The following table contains calculated values of maximum atomic spin moment and degree of spin polarisation near the Fermi level for 11 crystals that contain manganese. The calculations were carried out in GPAW 26.7.0 with PBE+D3(BJ).

| crystal | structure | max. spin moment of an atom (μB) | degree of spin polarisation (%) |
|---|---|---|---|
| VMnS4 | P-6m2 | 1.1 | 22 |
| MnFeTeSe | Pmm2 | 2.1 | 24 |
| NbMnS4 | P-6m2 | 1.2 | 30 |
| TaMnS4 | P-6m2 | 1.3 | 31 |
| MnCo2O6 | C2/m | 2.7 | 34 |
| MnPbF6 | P4/mmm | 3.6 | 39 |
| Mn4TeSe3 | Amm2 | 1.5 | 43 |
| Mn4Te3Se | P4mm | 1.6 | 49 |
| VMn2SbTe5 | P3m1 | 4.0 | 58 |
| MnAg2SiO4 | P-3m1 | 2.5 | 60 |
| MgMnPCl | R3m | 3.7 | 63 |

For MgMnPCl, the degree of spin polarisation near the Fermi level is highest in the table, at 63 %. For VMnS4, it is lowest, at 22 %. In general, the degree of spin polarisation near the Fermi level tends to be higher where the maximum atomic spin moment is larger. This is a tendency, not a strict rule. Not all crystals follow the trend, as MnCo2O6 and Mn4Te3Se show. The maximum atomic spin moment is larger for MnCo2O6 (2.7 μB versus 1.6 μB), but the degree of spin polarisation near the Fermi level of MnCo2O6, 34 %, is lower than that of Mn4Te3Se, 49 %. A further exception is found for MnFeTeSe and TaMnS4. The larger maximum atomic spin moment is held by MnFeTeSe (2.1 μB against 1.3 μB), yet its degree of spin polarisation near the Fermi level is lower: 24 % compared with 31 % for TaMnS4. The table can be split into the 3 crystals that contain sulfur and the rest. The mean degree of spin polarisation near the Fermi level is 28 % for the first group and 46 % for the second. The series VMnS4 22 %, NbMnS4 30 %, TaMnS4 31 % shows what happens when one element is moved down its group of the periodic table: the degree of spin polarisation near the Fermi level increases at every step.